Maximum zone-centre phonon frequency without LO shift, bulk modulus and Poisson's ratio of crystals of space group P-6m2, calculated values

The table below gives the maximum zone-centre phonon frequency without LO shift, bulk modulus and Poisson's ratio of 11 crystals of space group P-6m2, all calculated with PET-MAD-S 1.6 in UPET.

```
crystal	max. phonon at Γ, no LO shift (cm⁻¹)	bulk modulus (GPa)	Poisson's ratio
MgCuSe2	307	60.17	0.3882
TaW2CN2	534	290.54	0.2553
Ta2WN3	520	280.26	0.2409
Ta2AsP	388	164.02	0.2359
Ti4InSnC2	592	122.00	0.2054
Mo2SbP	381	168.29	0.2386
TaRuWC	660	279.73	0.3126
VWC2	723	255.28	0.3390
KSn2AsBr2	189	30.62	0.2853
Tl3Br2Cl	140	18.83	0.3343
Ta2WCN2	738	277.42	0.2309
```

The bulk modulus is highest for TaW2CN2 (290.54 GPa) and lowest for Tl3Br2Cl (18.83 GPa). Crystals with a higher maximum zone-centre phonon frequency without LO shift mostly have a higher bulk modulus as well, though not without exceptions. Compare VWC2 with TaW2CN2: maximum zone-centre phonon frequency without LO shift 723 cm⁻¹ against 534 cm⁻¹, bulk modulus 255.28 GPa against 290.54 GPa. The maximum zone-centre phonon frequency without LO shift of VWC2 is higher, and still its bulk modulus is lower. Likewise, the maximum zone-centre phonon frequency without LO shift of Ti4InSnC2 is higher than that of Ta2WN3 (592 cm⁻¹ and 520 cm⁻¹), yet its bulk modulus is lower, with 122.00 GPa for Ti4InSnC2 and 280.26 GPa for Ta2WN3. The mean bulk modulus is 276.65 GPa for the 5 crystals that contain tungsten and 93.99 GPa for the remainder.